Calculated mean nearest-neighbour distance, density of states near the Fermi level, surface energy and work function of films that contain aluminium

The table lists 9 films that contain aluminium with their mean nearest-neighbour distance, density of states near the Fermi level, surface energy and work function, calculated with PBE in Quantum ESPRESSO 7.5.

```
crystal,crystal structure,film,mean nearest-neighbour distance (Å),DOS within 0.2 eV of the Fermi level (states/eV per atom),surface energy (J/m²),work function (eV)
TiAlNi2(110),Heusler,4.2 Å,2.41,1.161,1.83,4.261
Al3CoCuRu(010),Amm2,6.2 Å,2.51,0.625,1.74,4.777
Mn2ZnAl(110),P4/mmm,7.7 Å,2.61,0.865,1.73,4.397
MnAlCoCu(110),P4mm,6.3 Å,2.47,0.592,1.60,4.580
YAlPd(10-10),P-62m,18.6 Å,2.76,0.756,1.37,3.042
Al2NiCu(110),P4/mmm,8.3 Å,2.49,0.378,1.26,4.701
AlWN2(11-20),P3m1,7.5 Å,1.89,0.175,1.26,3.611
AlCu(11-20),WC type,9.8 Å,2.51,0.302,1.08,3.993
Y2AlGe2Sn(100),C2/m,10.4 Å,2.86,0.497,1.05,3.118
```

A tendency is seen for the surface energy to be higher in crystals whose density of states near the Fermi level is higher. An exception is Y2AlGe2Sn(100): its density of states near the Fermi level is higher than that of AlWN2(11-20) (0.497 states/eV per atom against 0.175 states/eV per atom), yet its surface energy is lower (1.05 J/m² against 1.26 J/m²).